For 9 crystals of space group I4_1/amd, the Drude plasma energy and density of states near the Fermi level given here were calculated with PBE, using VASP 6.6.1.

| crystal | Drude plasma energy (eV) | DOS within 0.2 eV of the Fermi level (states/eV per atom) |
|---|---|---|
| Sn | 8.89 | 0.502 |
| AlSb | 8.44 | 0.526 |
| CoCu | 6.15 | 0.982 |
| FeNi | 5.88 | 1.033 |
| FeCu | 5.67 | 0.842 |
| NiPt | 5.22 | 1.428 |
| CuPt | 4.27 | 0.802 |
| NbAl | 4.21 | 0.571 |
| TiAl | 2.74 | 0.561 |

Within this table, the density of states near the Fermi level and the Drude plasma energy show no clear relation to each other. The highest density of states near the Fermi level in the table belongs to NiPt (1.428 states/eV per atom), the lowest to Sn (0.502 states/eV per atom). A mean density of states near the Fermi level of 0.553 states/eV per atom is found for the 3 entries that contain aluminium, compared with 0.931 states/eV per atom for the rest of the table.